**Calculated density and mean nearest-neighbour distance for crystals of space group R-3m**

For 16 crystals of space group R-3m I calculated the density and mean nearest-neighbour distance with PET-OMat-S, using UPET 0.3.1, and collected the results in the table below. The mean atomic mass column needs no calculation at all, since the formula fixes it.

```
crystal       mean atomic mass (u)  density (g/cm³)  mean nearest-neighbour distance (Å)
NaPH6                         7.50             1.39                                 1.62
GaN                          41.87             5.63                                 1.76
ZrVH4                        24.37             5.18                                 1.89
FeCoC4                       27.14             5.74                                 1.97
MnPdO2                       48.34             6.52                                 2.02
Hf3Al4C6                     55.04             7.61                                 2.12
KPd2O3                       49.99             4.79                                 2.16
YSc6N7                       32.62             4.52                                 2.28
AlP                          28.98             2.24                                 2.32
FeCu4                        62.01             8.75                                 2.54
Al3Ir                        68.29             7.32                                 2.64
Li5Cd2                       37.07             3.36                                 2.84
Sn5Se3S2                     89.46             5.58                                 2.98
SnPbCl4                      77.95             4.50                                 3.02
InBiSe2                     120.44             6.78                                 3.05
Ba10As5Br4Cl                105.15             4.42                                 3.34
```

As a rough rule, crystals with a higher mean atomic mass here also tend to have a larger mean nearest-neighbour distance, though not in every case. For MnPdO2 and AlP, the mean atomic mass is 48.34 u and 28.98 u, and the mean nearest-neighbour distance is 2.02 Å and 2.32 Å. Here the crystal with the higher mean atomic mass has the smaller mean nearest-neighbour distance, against the tendency. A further case is Hf3Al4C6 against Li5Cd2. With 55.04 u against 37.07 u, Hf3Al4C6 has the higher mean atomic mass, but its mean nearest-neighbour distance is smaller: 2.12 Å against 2.84 Å. The mean nearest-neighbour distance ranges from 1.62 Å for NaPH6 up to 3.34 Å for Ba10As5Br4Cl.